**Calculated volume per atom, maximum zone-centre phonon frequency without LO shift and minimum optical phonon frequency for crystals that contain lead**

The table lists volume per atom, maximum zone-centre phonon frequency without LO shift and minimum optical phonon frequency for 9 crystals that contain lead. All values were calculated with SevenNet-l3i5 in SevenNet.

| crystal | volume per atom (Å³) | max. phonon at Γ, no LO shift (cm⁻¹) | min. optical phonon at Γ (cm⁻¹) |
|---|---|---|---|
| TiMoPb2O6 (Fm-3m) | 13.04 | 717.3 | -125 |
| HfRuPb2O6 (P4/mmm) | 13.55 | 755.5 | -106 |
| Al2SnPbO6 (R32) | 10.97 | 750.4 | -204 |
| Zn3PbTe2Se2 (Pm) | 29.57 | 196.4 | 11 |
| SnPbSO2 (I4mm) | 17.40 | 498.2 | -130 |
| Si7Ge3Pb2 (Cm) | 23.95 | 460.6 | 35 |
| VPb3 (Pm-3n) | 27.08 | 135.8 | -33 |
| ZrHfPb2O6 (Fm-3m) | 14.63 | 807.9 | -166 |
| ScTaPb2O6 (P4/mmm) | 13.82 | 728.3 | -150 |

Where the maximum zone-centre phonon frequency without LO shift is higher, the volume per atom is mostly smaller. One exception is ZrHfPb2O6. Its maximum zone-centre phonon frequency without LO shift is higher than that of TiMoPb2O6, 807.9 cm⁻¹ against 717.3 cm⁻¹. Yet its volume per atom is larger, 14.63 Å³ against 13.04 Å³. Split the table. The 6 crystals that contain oxygen average 13.90 Å³ in volume per atom, the remaining ones 26.87 Å³. The largest volume per atom belongs to Zn3PbTe2Se2 (29.57 Å³), and the smallest volume per atom to Al2SnPbO6 (10.97 Å³). Where the table gives a negative frequency, that mode is imaginary. So the structure is not stable in the form shown.